This page lists the outward shift of the neighbours, maximum shift of a host atom and defect formation energy of 11 point defects in crystals that contain aluminium. I calculated all values with MACE-MPA-0 in MACE.

```
crystal     crystal structure                                                       defect  mean outward shift of neighbours (Å)  max. shift of a host atom (Å)  defect formation energy (eV)
ZrAl3                  I4/mmm                          Al-on-Zr antisite, cell of 36 atoms                                   0.0                          0.049                         0.834
AlGa2As2P                Imm2                           P-on-Ga antisite, cell of 30 atoms                                  -0.1                          0.073                         1.861
MgAl2             cubic Laves                                 Mg vacancy, cell of 47 atoms                                   0.0                          0.077                         1.016
Zn2AlGa3O8               R-3m                          Ga-on-Zn antisite, cell of 28 atoms                                  -0.1                          0.080                        -0.115
AlInAs2                   R3m  Al-on-As antisite (next to 3 Al and 1 In), cell of 28 atoms                                   0.0                          0.086                         2.046
Ti3TaAl8                 Imm2                   Ti vacancy (site 2 of 3), cell of 23 atoms                                   0.0                          0.094                         2.134
Al3NiAg2               P4/mmm                          Ag-on-Ni antisite, cell of 24 atoms                                   0.1                          0.139                         1.791
Sr3AlO                  Pm-3m                                 Sr vacancy, cell of 39 atoms                                   0.2                          0.202                         1.453
LaYAl2O6                  R32                    O vacancy (6-fold site), cell of 39 atoms                                   0.1                          0.325                         6.274
ScAlO3                    R-3                                 Sc vacancy, cell of 39 atoms                                   0.1                          0.361                        11.473
Al4CoRu                  R-3m                  Al vacancy (10-fold site), cell of 23 atoms                                  -0.1                          1.139                         2.091
```

Sorting by defect formation energy puts the crystals roughly, but not exactly, in order of rising maximum shift of a host atom. One case against the trend: for the Al-on-As antisite in AlInAs2 the defect formation energy is 2.046 eV and the maximum shift of a host atom is 0.086 Å, for the Sr vacancy in Sr3AlO the defect formation energy is 1.453 eV and the maximum shift of a host atom is 0.202 Å. The higher defect formation energy here comes with the smaller maximum shift of a host atom. Defect formation energy ranges from -0.115 eV for the Ga-on-Zn antisite in Zn2AlGa3O8 up to 11.473 eV for the Sc vacancy in ScAlO3.